I calculated the densities of 15 crystals that contain lead with WC, using GPAW 26.7.0, and collected the results in the following table. The column with the mean atomic mass was added from the formulas and was not an output of the calculations.

```
crystal                    mean atomic mass (u)  density (g/cm³)
Cu2PbO2 (I4_1/amd)                         73.3             8.28
Li2HfPbSe4 (Pmm2)                          89.4             6.48
Y6AlPbC2 (P4/mmm)                          79.2             5.79
HfPbO3 (cubic perovskite)                  86.7            10.27
HfPbO3 (P4mm)                              86.7            10.15
Ba3PbO (Pm-3m)                            127.0             6.56
CdPbS2 (Pmn2_1)                            95.9             6.76
MgPbTeSe (P3m1)                           109.5             5.32
PbSnS2 (R-3m)                              97.5             6.58
PbTe (rock salt)                          167.4             8.36
PbTiO3 (P4mm)                              60.6             7.98
Ti2SnPbO6 (I4mm)                           51.8             6.63
SnPbTe2 (P4/mmm)                          145.3             7.50
PbTe (CsCl type)                          167.4             9.31
SiPb6O8 (F-43m)                            93.3             7.88
```

HfPbO3 (cubic perovskite) came out with the highest density, 10.27 g/cm³, and MgPbTeSe with the lowest density, 5.32 g/cm³. Within this set of crystals, mean atomic mass and density showed no clear connection. The 3 crystals that contain hafnium had a mean density of 8.97 g/cm³, while the mean for the remaining crystals was 7.25 g/cm³.